Calculations with SevenNet-0, performed in SevenNet, provide the density and maximum zone-centre phonon frequency without LO shift of the 10 crystals that contain silver shown below. No calculation is involved in the mean atomic mass, which is obtained from the formula of each crystal.

```
crystal	structure	density (g/cm³)	mean atomic mass (u)	max. phonon at Γ, no LO shift (cm⁻¹)
InAg2Au	P4/mmm	11.57	132	127
Ag2BiSb	P-6m2	8.94	137	171
In2NiAgPd	P3m1	9.01	101	189
In2NiCu2Ag	P-6m2	8.96	87	200
LiAgO	half-Heusler	5.43	44	267
La2AgSi3Ge3	Amm2	5.78	76	351
AgSbF4	R-3m	5.40	51	368
NaNiAgF4	I4mm	4.55	38	441
AlAgSeO	R3m	4.99	57	555
CaYCuAgO5	P4mm	5.11	42	563
```

At 563 cm⁻¹, CaYCuAgO5 has the highest maximum zone-centre phonon frequency without LO shift in the table, and InAg2Au, at 127 cm⁻¹, has the lowest. There is a general tendency for the density to be lower when the maximum zone-centre phonon frequency without LO shift is higher. Against this tendency, the density of CaYCuAgO5 is higher than that of NaNiAgF4, 5.11 g/cm³ as opposed to 4.55 g/cm³, even though CaYCuAgO5 has the higher maximum zone-centre phonon frequency without LO shift of the two (563 cm⁻¹ as opposed to 441 cm⁻¹). The 3 crystals that contain indium have a mean maximum zone-centre phonon frequency without LO shift of 172 cm⁻¹, compared with 388 cm⁻¹ for the rest.